### Table of work function and density of states near the Fermi level for films with (11-20) faces

In VASP, we ran r2SCAN calculations on 14 films with (11-20) faces. The table holds the resulting work function and density of states near the Fermi level. Note the two steps: the structures were relaxed with PBE, and the properties were calculated afterwards with a different method.

```
crystal	crystal structure	film	work function (eV)	DOS within 0.2 eV of the Fermi level (states/eV per atom)
CuAuSnBi(11-20)	P3m1	4.4 Å	4.46	0.34
LuAuGe(11-20)	P6_3mc	6.7 Å	4.40	0.51
Re(11-20)	hcp	6.9 Å	4.72	0.95
WSiC2(11-20)	R3m	4.7 Å	4.64	0.43
ZrHfN2(11-20)	P-6m2	7.9 Å	3.97	0.49
MoC(11-20)	WC type	10.2 Å	4.21	0.41
CaGa2(11-20)	P6/mmm	8.6 Å	4.04	0.78
ScGaAu(11-20)	P6_3mc	8.9 Å	4.41	0.60
InTl(11-20)	R-3m	5.2 Å	3.93	0.55
NiTe2(11-20)	CdI2 type	5.8 Å	4.84	0.70
ZrAl(11-20)	WC type	7.7 Å	3.10	0.72
Ti4C3N(11-20)	R-3m	7.6 Å	3.90	0.30
VWCN(11-20)	R3m	7.6 Å	4.16	0.56
Mo2N(11-20)	R-3m	4.4 Å	3.93	0.71
```

The work function and the density of states near the Fermi level vary here without any evident relation to each other. The work function is practically the same for Ti4C3N(11-20) (3.90 eV) and for Mo2N(11-20) (3.93 eV). Even so, the density of states near the Fermi level of Ti4C3N(11-20) is 0.30 states/eV per atom and that of Mo2N(11-20) is 0.71 states/eV per atom.